**Calculated mean nearest-neighbour distance, formation energy and density for crystals that contain molybdenum**

The table below lists the mean nearest-neighbour distance, formation energy and density of 11 crystals that contain molybdenum, which I calculated with PBE in VASP 6.6.1. The mean atomic mass was not a result of the calculations but followed from the formula.

```
crystal    structure  mean nearest-neighbour distance (Å)  mean atomic mass (u)  formation energy (eV/atom)  density (g/cm³)
Zr3Mo3Bi2        R32                                2.786                 122.4                        0.06           10.204
MoSnBr2N2      P-6m2                                2.315                  67.1                        0.04            5.048
WMo7            P2/m                                2.739                 106.9                        0.00           11.198
Al2CuMo2        I4mm                                2.674                  61.9                       −0.03            7.001
ZnMo3N         Pm-3m                                2.221                  73.4                       −0.09            8.839
Mg2MoB6       P6/mmm                                1.980                  23.3                       −0.24            4.162
Mo5Si3      P6_3/mcm                                2.518                  70.5                       −0.31            8.012
ZrMo5N6         C2/m                                2.141                  54.6                       −0.43            8.629
TiMoN2            Cc                                2.146                  43.0                       −0.99            7.183
MoTe2O9       P4/mmm                                1.910                  41.3                       −1.07            4.875
HfMo2SnO8      P-4m2                                2.124                  51.4                       −2.06            8.007
```

Crystals with a higher mean atomic mass mostly had a larger mean nearest-neighbour distance as well. This did not hold for ZnMo3N compared with Al2CuMo2. With a higher mean atomic mass of 73.4 u against 61.9 u, ZnMo3N still had a smaller mean nearest-neighbour distance, 2.221 Å against 2.674 Å. In terms of mean nearest-neighbour distance, Zr3Mo3Bi2 was at the top with 2.786 Å and MoTe2O9 at the bottom with 1.910 Å.